### Degree of spin polarisation near the Fermi level and net spin moment per atom of crystals that contain cobalt

For 8 crystals that contain cobalt, the degree of spin polarisation near the Fermi level and net spin moment per atom were calculated with revPBE using VASP, and the results are collected in the table. The calculations started from crystal structures that had been relaxed with PBEsol.

```
crystal,structure,degree of spin polarisation (%),net moment per atom (μB)
SrCoNO2,P4/mmm,34.85,0.070
SrCoCO2,P4/mmm,43.48,0.127
SrCoPO2,P4/mmm,36.95,0.218
AlCoRh,P3m1,37.39,0.356
Li2FeCoO4,P2/m,1.08,0.601
CoCuPt2,Pmmm,56.34,0.648
Co9Mo,P-6m2,47.03,1.344
FeCo2,P-3m1,57.20,1.896
```

The degree of spin polarisation near the Fermi level ranged from 1.08 % for Li2FeCoO4 to 57.20 % for FeCo2, so these two crystals had the lowest and the highest degree of spin polarisation near the Fermi level in the set. Across the table, the net spin moment per atom was generally larger for crystals whose degree of spin polarisation near the Fermi level was higher. SrCoCO2 did not follow this tendency. Its degree of spin polarisation near the Fermi level was higher than that of Li2FeCoO4 (43.48 % against 1.08 %), yet its net spin moment per atom was smaller, at 0.127 μB against 0.601 μB. Although their degree of spin polarisation near the Fermi level was almost equal, at 56.34 % for CoCuPt2 and 57.20 % for FeCo2, the net spin moment per atom differed clearly, with 0.648 μB for CoCuPt2 and 1.896 μB for FeCo2.

Whether all of these crystals can be made was not settled by these calculations. Some of them exist only on paper.